Take 8 crystals of three elements. Their band gaps, as listed below, were obtained from WC calculations in Quantum ESPRESSO. Before these calculations, the crystal structures had been relaxed. The method for that was PBE. Keep in mind that the mean atomic mass is not computed. It is fixed by the formula.

| crystal | mean atomic mass (u) | band gap (eV) |
|---|---|---|
| TiWN2 (R-3m) | 65 | 0.000 |
| PdPtSi2 (P2_1/m) | 89 | 0.000 |
| ScNbSe3 (R-3) | 75 | 0.000 |
| TiNbCu2 (Pmm2) | 67 | 0.000 |
| HfMoO5 (Pm) | 51 | 0.600 |
| Ag2CO3 (C2/c) | 46 | 1.400 |
| NaInO2 (R-3m) | 42 | 1.800 |
| Zr3HfO8 (Pmm2) | 48 | 4.078 |

Put the band gap next to the mean atomic mass. Where the band gap is larger, the mean atomic mass is mostly lower. Compare Zr3HfO8 with Ag2CO3. The band gap is 4.078 eV for Zr3HfO8 and 1.400 eV for Ag2CO3. The mean atomic mass is 48 u for Zr3HfO8 and 46 u for Ag2CO3. So here the trend breaks, since the mean atomic mass of Zr3HfO8 is higher. 4 of the crystals contain oxygen. Their average band gap comes to 1.970 eV. The other crystals average 0.000 eV.